Volume per atom, band gap and density in a set of crystals that contain oxygen

For 9 crystals that contain oxygen, the volume per atom, band gap and density were calculated with rev-vdW-DF2+U, using VASP, and the results are collected in the following table.

| crystal | structure | volume per atom (Å³) | band gap (eV) | density (g/cm³) |
|---|---|---|---|---|
| TiGeO3 | cubic perovskite | 11.872 | 1.95 | 4.7 |
| GeSiO3 | cubic perovskite | 9.306 | 2.54 | 5.3 |
| ZnCdO2 | P4/mmm | 11.559 | 0.00 | 7.5 |
| GeSnO3 | cubic perovskite | 13.150 | 1.73 | 6.0 |
| AlInCu2O4 | P-3m1 | 11.953 | 0.94 | 5.8 |
| ScInCu2O4 | P-3m1 | 13.351 | 0.98 | 5.5 |
| CoPtO2 | R-3m | 10.311 | 0.00 | 11.5 |
| GaInCu2O4 | P-3m1 | 12.526 | 0.65 | 6.2 |
| Cr2CoO4 | spinel | 10.642 | 2.47 | 5.1 |

The density and the band gap tend to move in opposite directions: where the density is higher, the band gap is usually smaller. Compare GeSiO3 with TiGeO3. The density is higher for GeSiO3 (5.3 g/cm³, against 4.7 g/cm³), while the band gap of GeSiO3 is larger (2.54 eV, against 1.95 eV). For the 3 crystals that contain germanium, the band gap averages 2.07 eV, against 0.84 eV for the other crystals.